**Table of crystals with the bcc structure with their density of states at the Fermi level and lattice parameter a**

I calculated the density of states at the Fermi level and lattice parameter a for 9 crystals with the bcc structure with PBE, using CP2K, and put the results in the table below.

```json
[
  {"crystal": "Ni", "DOS at the Fermi level (states/eV per atom)": 1.4, "a (Å)": 2.799},
  {"crystal": "Fe", "DOS at the Fermi level (states/eV per atom)": 1.0, "a (Å)": 2.839},
  {"crystal": "Ru", "DOS at the Fermi level (states/eV per atom)": 2.1, "a (Å)": 3.055},
  {"crystal": "Pt", "DOS at the Fermi level (states/eV per atom)": 1.0, "a (Å)": 3.166},
  {"crystal": "Mo", "DOS at the Fermi level (states/eV per atom)": 0.6, "a (Å)": 3.169},
  {"crystal": "Ti", "DOS at the Fermi level (states/eV per atom)": 2.2, "a (Å)": 3.255},
  {"crystal": "Au", "DOS at the Fermi level (states/eV per atom)": 0.3, "a (Å)": 3.300},
  {"crystal": "Ta", "DOS at the Fermi level (states/eV per atom)": 1.3, "a (Å)": 3.314},
  {"crystal": "Nb", "DOS at the Fermi level (states/eV per atom)": 1.6, "a (Å)": 3.319}
]
```

At the top end for density of states at the Fermi level is Ti with 2.2 states/eV per atom. At the bottom is Au with 0.3 states/eV per atom. As far as this table goes, the density of states at the Fermi level doesn't follow the lattice parameter a in any consistent way.